For 10 crystals that contain gallium, we calculated the band gaps using LAK as implemented in VASP 6.6.1, and the results are collected here. The geometries used here come from earlier relaxations with PBEsol. Unlike the other columns, the mean atomic mass follows from the composition.

```
crystal,structure,mean atomic mass (u),band gap (eV)
YSc2GaN4,P1,38.1,1.351
AlGa3P2N2,Cmm2,40.8,0.348
Ga2CdS4,I-4,54.3,3.235
GaIn4Sb2P3,Cm,86.5,0.213
Hf2Ga3Au3,Amm2,144.6,0.000
Y4GaSb,R-3m,91.2,0.000
GaInP2,R3m,61.6,1.599
Ga2O3,R3m,37.5,2.948
AlGa3Sb3As,R3m,84.5,0.000
Ga4Sn3Pb,I-42m,105.3,0.000
```

Crystals with a higher mean atomic mass tend to have a smaller band gap. An exception appears for Ga2CdS4 and YSc2GaN4, where Ga2CdS4 has the higher mean atomic mass (54.3 u against 38.1 u) but a larger band gap (3.235 eV against 1.351 eV). The mean band gap comes to 0.071 eV across the 3 crystals that contain antimony, and to 1.354 eV across the others.